For this exercise we took 13 crystals of space group P4/mmm and calculated their minimum optical phonon frequency, volume per atom and formation energy with MACE-MPA-0, using MACE 0.3.16. The results are in the table. The mean atomic mass in the table was not a result of the calculations. It followed directly from the chemical formula.

| crystal | min. optical phonon at Γ (cm⁻¹) | mean atomic mass (u) | volume per atom (Å³) | formation energy (eV/atom) |
|---|---|---|---|---|
| NbV3C4 | 138 | 36.72 | 9.7 | -0.4140 |
| TaCrN2 | -99 | 65.24 | 9.8 | -0.7087 |
| BaAl2SnO6 | -166 | 40.60 | 11.3 | -2.3668 |
| TiTaGe2O6 | -201 | 47.01 | 12.7 | -2.1188 |
| NaScNb2O6 | -274 | 34.98 | 12.8 | -2.5006 |
| NiPd | 166 | 82.56 | 13.2 | 0.0331 |
| La2ScInO6 | -260 | 53.36 | 14.0 | -2.9254 |
| SrNb2O6 | -142 | 41.05 | 14.3 | -2.9116 |
| Ti2AlGa | 143 | 48.11 | 15.9 | -0.4518 |
| Rb2ScTa2O8 | -299 | 54.29 | 16.5 | -2.5027 |
| Ta5Mo3 | 48 | 149.07 | 17.2 | -0.1653 |
| KLaHf2Se6 | -62 | 100.88 | 28.0 | -1.3703 |
| KTlPb2I6 | -42 | 141.93 | 50.9 | -0.8725 |

The formation energy and the minimum optical phonon frequency tended to move together. Crystals whose formation energy was higher mostly had a minimum optical phonon frequency that was higher. The trend breaks for TiTaGe2O6 and SrNb2O6. Although the formation energy of TiTaGe2O6 is higher (-2.1188 eV/atom, compared with -2.9116 eV/atom for SrNb2O6), the minimum optical phonon frequency of TiTaGe2O6 is lower (-201 cm⁻¹, compared with -142 cm⁻¹).

The tendency did not hold for Rb2ScTa2O8 and La2ScInO6 either. Although Rb2ScTa2O8 had a higher formation energy (-2.5027 eV/atom, compared with -2.9254 eV/atom for La2ScInO6), its minimum optical phonon frequency (-299 cm⁻¹) was lower than that of La2ScInO6 (-260 cm⁻¹). It was also useful to average by group. For the 6 crystals that contain oxygen, the mean minimum optical phonon frequency came to -224 cm⁻¹, compared with 42 cm⁻¹ for the remaining crystals. In the table above, a negative phonon frequency stood for an imaginary frequency. Such a value showed that the structure was not stable in this form. A calculation of this kind could not tell us whether all of these crystals can be made. Several of them exist only on paper.